Below are the surface energy and mean nearest-neighbour distance of 13 films that contain molybdenum. All values were calculated with PBEsol, using GPAW.

| crystal | crystal structure | film | surface energy (J/m²) | mean nearest-neighbour distance (Å) |
|---|---|---|---|---|
| MoSn2(0001) | P6_222 | 12.3 Å | 1.248 | 2.773 |
| WMoGe4(110) | Cmme | 8.1 Å | 2.006 | 2.533 |
| TiMoSi4(110) | F222 | 4.0 Å | 2.146 | 2.534 |
| W2MoSi4Ge2(010) | C2/m | 4.6 Å | 2.196 | 2.523 |
| TiMoSi2(010) | P-6m2 | 7.3 Å | 2.258 | 2.508 |
| MoSi2(0001) | P6_222 | 11.0 Å | 2.273 | 2.501 |
| Ti2AlMo(110) | Heusler | 6.7 Å | 2.276 | 2.659 |
| MoSi3C4(11-20) | P3m1 | 7.7 Å | 2.458 | 1.856 |
| Nb3Co2Mo(110) | Fmm2 | 4.2 Å | 2.871 | 2.456 |
| HfNb2MoC4(010) | C2/m | 7.9 Å | 3.286 | 2.112 |
| W3Mo(010) | Immm | 8.9 Å | 3.476 | 2.665 |
| WMo(110) | Cmme | 7.7 Å | 3.598 | 2.570 |
| TaMo(100) | Cmmm | 6.4 Å | 3.660 | 2.632 |

In the table, TaMo(100) has the highest surface energy, at 3.660 J/m², and MoSn2(0001) has the lowest surface energy, at 1.248 J/m². No clear connection between the surface energy and the mean nearest-neighbour distance can be seen here.